The table lists the volume per atom and band gap of 9 crystals of space group Cmmm that contain oxygen, calculated with TM in VASP. Only the chemical formula is needed for the mean atomic mass, so it is not a result of the calculations.

\begin{tabular}{lrrr}
\hline
crystal & mean atomic mass (u) & volume per atom (Å³) & band gap (eV) \\
\hline
TiSi3O8 & 21.68 & 8.5 & 1.84 \\
Si3GeO8 & 23.74 & 8.2 & 4.12 \\
ZrSi3O8 & 25.29 & 9.1 & 2.94 \\
Si3SnO8 & 27.58 & 8.9 & 3.56 \\
ScWO4 & 48.80 & 11.8 & 0.00 \\
KTaO3 & 53.61 & 13.4 & 2.26 \\
Sr4WMoO8 & 54.16 & 14.3 & 0.00 \\
LaWO4 & 64.46 & 14.5 & 0.00 \\
LuWO4 & 70.47 & 12.7 & 0.00 \\
\hline
\end{tabular}

As a tendency, the volume per atom is larger for the crystals with a higher mean atomic mass. LuWO4 does not follow this tendency: its mean atomic mass is higher than that of Sr4WMoO8 (70.47 u compared with 54.16 u), yet its volume per atom is smaller (12.7 Å³ compared with 14.3 Å³). Averaged over the 4 crystals that contain silicon, the volume per atom is 8.7 Å³, compared with 13.3 Å³ for the rest. LaWO4 shows the largest volume per atom in the table, 14.5 Å³, while Si3GeO8 shows the smallest, 8.2 Å³.